The minimum optical phonon frequency, c-axis lattice thermal conductivity at 300 K and maximum zone-centre phonon frequency without LO shift of 17 crystals that contain antimony were calculated with PET-MAD-S 1.6 in UPET and are listed below.

| crystal | structure | min. optical phonon at Γ (cm⁻¹) | c-axis lattice thermal conductivity at 300 K (W/(m K)) | max. phonon at Γ, no LO shift (cm⁻¹) |
|---|---|---|---|---|
| Al2BSbP2 | P3m1 | 83.3 | 37.4 | 662.26 |
| GaB2SbAs2 | P3m1 | 68.0 | 35.8 | 647.09 |
| Al2SbP | P3m1 | 77.5 | 24.5 | 403.65 |
| Al4Sb3As | R3m | 43.6 | 24.2 | 354.91 |
| Al3Ga2Sb5 | I-4m2 | 44.7 | 24.0 | 331.20 |
| Al3SbAsP | P3m1 | 59.4 | 21.2 | 415.87 |
| Al2GaSb2As | I-4m2 | 63.9 | 21.1 | 349.54 |
| Al2GaSbAs2 | P3m1 | 52.2 | 20.8 | 368.44 |
| Ga7Sb6As | R3m | 27.4 | 20.1 | 255.18 |
| Al7Sb2As4P | R3m | 35.4 | 17.8 | 432.55 |
| Al5Sb3P2 | R3m | 41.2 | 17.2 | 424.94 |
| Ga3SbAsP | P3m1 | 53.2 | 17.1 | 343.18 |
| GaIn5Sb6 | P3m1 | 22.4 | 8.7 | 204.64 |
| In7Sb2As4P | R3m | 22.7 | 8.6 | 308.83 |
| In5Sb3P2 | R3m | 27.1 | 8.6 | 310.89 |
| Rb2Mg2SbP | P4mm | 64.6 | 1.1 | 296.50 |
| Cs2Mg2SbP | P4mm | 55.0 | 0.7 | 290.67 |

The c-axis lattice thermal conductivity at 300 K tends to be higher where the maximum zone-centre phonon frequency without LO shift is higher. An exception: the maximum zone-centre phonon frequency without LO shift of Al5Sb3P2 is higher than that of Al3Ga2Sb5 (424.94 cm⁻¹ against 331.20 cm⁻¹), but its c-axis lattice thermal conductivity at 300 K is lower (17.2 W/(m K) against 24.0 W/(m K)). Another exception follows from the values. Maximum zone-centre phonon frequency without LO shift: Al7Sb2As4P 432.55 cm⁻¹, Al4Sb3As 354.91 cm⁻¹. C-axis lattice thermal conductivity at 300 K: Al7Sb2As4P 17.8 W/(m K), Al4Sb3As 24.2 W/(m K). Thus Al7Sb2As4P has the higher maximum zone-centre phonon frequency without LO shift of the two, while its c-axis lattice thermal conductivity at 300 K is lower.